Here are 11 films with (10-10) faces that contain bismuth with their mean nearest-neighbour distance and work function. Every value comes from a PBEsol calculation in VASP.

| crystal | crystal structure | film | mean nearest-neighbour distance (Å) | work function (eV) |
|---|---|---|---|---|
| Ni3BiAs2(10-10) | – | 9 Å, Bi at the surface | 2.3930 | 4.127 |
| Cu2SnBi(10-10) | – | 7 Å, Bi at the surface | 2.5463 | 4.448 |
| In3Ni5Bi2(10-10) | – | 8 Å, Bi at the surface | 2.5864 | 4.326 |
| NiBi(10-10) | NiAs type | 14.2 Å | 2.6100 | 4.205 |
| CuBi(10-10) | NiAs type | 3.8 Å | 2.6258 | 3.615 |
| CuAuSnBi(10-10) | – | 7 Å, Bi at the surface | 2.6374 | 4.445 |
| MnBi(10-10) | NiAs type | 7.3 Å | 2.7422 | 4.427 |
| PtBi(10-10) | NiAs type | 3.8 Å | 2.7669 | 4.718 |
| PdBi(10-10) | NiAs type | 11.1 Å | 2.7885 | 4.264 |
| InBi(10-10) | NiAs type | 7.2 Å | 3.0947 | 4.334 |
| SrInBi(10-10) | – | 9 Å, Bi at the surface | 3.1193 | 4.056 |

The largest mean nearest-neighbour distance belongs to SrInBi(10-10), at 3.1193 Å, and the smallest mean nearest-neighbour distance to Ni3BiAs2(10-10), at 2.3930 Å. In this table, mean nearest-neighbour distance and work function show no clear relation. With mean nearest-neighbour distance values of 2.6258 Å and 2.6374 Å, CuBi(10-10) and CuAuSnBi(10-10) are close. Their work functions, 3.615 eV and 4.445 eV, are far apart.